Crystals that contain sulfur: effective hole mass and minimum direct gap from calculation

All values of effective hole mass and minimum direct gap in this table come from GLLB-SC calculations performed with GPAW 26.7.0 on 16 crystals that contain sulfur. Before these calculations, the structures had been relaxed with r2SCAN.

```
crystal        structure  hole mass (mₑ)  minimum direct gap (eV)
Sr3SeS2            P-3m1           0.694                      5.1
BaS            rock salt           0.693                      4.6
SrCaS2            P4/mmm           0.636                      4.8
VCu3Se2S2           Cmm2           0.608                      1.9
Ge2Sn6Te2Se5S         Pm           0.535                      1.4
BeCdSeS             Pmm2           0.430                      2.8
Zn3Se2S           Cmc2_1           0.405                      2.8
Zn3HgSe2S2            Cm           0.391                      1.5
Zn3SeS2            I-4m2           0.383                      3.0
Mg3Hg3SeS5          P3m1           0.351                      0.9
Zn2SeS               R3m           0.334                      2.6
Zn6Te3Se2S          P3m1           0.295                      1.0
ZnHgS2               R3m           0.291                      1.2
CdHgS2                Cm           0.265                      1.1
Zn4Te2SeS          P-42m           0.256                      1.8
TiPbSO2           P4/mmm           0.168                      0.7
```

Moving to entries with a larger minimum direct gap, one usually finds that the effective hole mass is larger as well. One deviation concerns Zn4Te2SeS and Mg3Hg3SeS5, where the minimum direct gap is larger for Zn4Te2SeS (1.8 eV, compared with 0.9 eV for Mg3Hg3SeS5) but the effective hole mass of Zn4Te2SeS (0.256 mₑ) is smaller than that of Mg3Hg3SeS5 (0.351 mₑ). On average, crystals that contain zinc (7 of them) show an effective hole mass of 0.336 mₑ, and the others one of 0.487 mₑ. These calculations do not establish that all of the crystals can be made, and some of them exist only on paper.